The table below gives the c-axis lattice thermal conductivity at 300 K, bulk modulus and Debye temperature of 6 crystals that contain oxygen, calculated with PET-OMAD-S in UPET. Do not confuse the mean atomic mass with the calculated values. It is taken from the formula.

| crystal | mean atomic mass (u) | c-axis lattice thermal conductivity at 300 K (W/(m K)) | bulk modulus (GPa) | elastic Debye temperature (K) |
|---|---|---|---|---|
| Zn2GaIn3O8 (R-3m) | 48 | 13.7 | 153 | 449 |
| MgCdO2 (I-42d) | 42 | 13.3 | 110 | 344 |
| InPO4 (I4_1/amd) | 35 | 8.6 | 149 | 516 |
| CaTa2O6 (P-31m) | 55 | 2.6 | 109 | 383 |
| ZnCO3 (R-3c) | 25 | 5.1 | 127 | 570 |
| GeO2 (I-42d) | 35 | 11.3 | 26 | 307 |

- The bulk modulus runs from 26 GPa for GeO2 up to 153 GPa for Zn2GaIn3O8.
- On the whole, Debye temperature and bulk modulus move in the same direction here. Crystals with a higher Debye temperature mostly show a higher bulk modulus.
- A counterexample is ZnCO3, which has a higher Debye temperature than Zn2GaIn3O8 (570 K against 449 K) and still a bulk modulus that is lower (127 GPa against 153 GPa).